### A table of density of states near the Fermi level and distance to the site's neighbours for point defects in crystals that contain palladium

The density of states near the Fermi level and distance to the site's neighbours of 14 point defects in crystals that contain palladium fill the table below. None of these numbers is measured. Quantum ESPRESSO 7.5 computes them all with PBE.

| crystal | crystal structure | defect | DOS within 0.4 eV of the Fermi level (states/eV per atom) | mean distance to neighbours (Å) |
|---|---|---|---|---|
| BaPd2P2 | P4/mmm | 25% La | 0.4 | 3.422 |
| HgPd | P4/mmm | In-doped, cell of 32 atoms | 0.3 | 2.931 |
| TiPdSi2 | P2_1/m | 25% Sn | 0.5 | 2.906 |
| Sr2InPd2 | C2/c | 25% Ag | 0.5 | 2.882 |
| CaPd2Ge2 | I4/mmm | Pb-doped, cell of 25 atoms | 0.5 | 2.814 |
| PdPt3Si4 | Pm | Au-doped, cell of 32 atoms | 0.3 | 2.744 |
| CoNiPd2 | P4/mmm | 25% Cu | 1.3 | 2.683 |
| TiPdGe | P-62m | Si-doped, cell of 27 atoms | 0.7 | 2.619 |
| ZnBe4Pd | F-43m | Al-doped, cell of 24 atoms | 0.1 | 2.591 |
| PdPt3Si2 | C222 | 25% As | 0.3 | 2.571 |
| LaPd2Si2 | I4/mmm | 10% Al, +1.5% biaxial strain in the (001) plane | 0.6 | 2.557 |
| La2Pd3IrGe4 | P4mm | 25% Zn | 0.6 | 2.548 |
| Pd2Si | P-62m | Al-doped, cell of 27 atoms | 0.3 | 2.540 |
| LaPd2Ge2 | Fmmm | 25% Al, +1.6% biaxial strain in the (110) plane | 0.6 | 2.538 |

The distance to the site's neighbours and the density of states near the Fermi level show no clear relation in this table. The distance to the site's neighbours ranges from 2.538 Å for LaPd2Ge2 with 25% Al up to 3.422 Å for BaPd2P2 with 25% La. The 3 crystals that contain lanthanum have a mean distance to the site's neighbours of 2.548 Å, while the others average 2.791 Å.